For 9 single layers, the electron affinity, band gap and ionisation energy were calculated with BLYP using Quantum ESPRESSO. The results are collected in the following table. The structures used here are those obtained from a relaxation with PBEsol.

```json
[
  {"crystal": "SnO", "electron affinity (eV)": 2.465, "band gap (eV)": 2.72, "ionisation energy (eV)": 5.2},
  {"crystal": "GeSnO2", "electron affinity (eV)": 2.494, "band gap (eV)": 2.76, "ionisation energy (eV)": 5.3},
  {"crystal": "GeO", "electron affinity (eV)": 2.596, "band gap (eV)": 2.89, "ionisation energy (eV)": 5.5},
  {"crystal": "WS2", "electron affinity (eV)": 3.510, "band gap (eV)": 1.94, "ionisation energy (eV)": 5.5},
  {"crystal": "As2Te2Se", "electron affinity (eV)": 3.737, "band gap (eV)": 0.89, "ionisation energy (eV)": 4.6},
  {"crystal": "MoS2", "electron affinity (eV)": 3.890, "band gap (eV)": 1.80, "ionisation energy (eV)": 5.7},
  {"crystal": "Sb2Te2Se", "electron affinity (eV)": 3.953, "band gap (eV)": 0.73, "ionisation energy (eV)": 4.7},
  {"crystal": "Bi2Te2Se", "electron affinity (eV)": 4.183, "band gap (eV)": 0.95, "ionisation energy (eV)": 5.1},
  {"crystal": "Sc2Te2Se", "electron affinity (eV)": 4.660, "band gap (eV)": 0.21, "ionisation energy (eV)": 4.9}
]
```

MoS2 shows the highest ionisation energy, 5.7 eV, whereas As2Te2Se shows the lowest, 4.6 eV. On the whole, the band gap is larger where the ionisation energy is higher, though the tendency is not strict. MoS2 and GeSnO2 run against this tendency. MoS2 has the higher ionisation energy of the two (5.7 eV against 5.3 eV), yet its band gap is smaller (1.80 eV against 2.76 eV). The 4 crystals that contain selenium have a mean ionisation energy of 4.8 eV, the remaining ones a mean of 5.4 eV.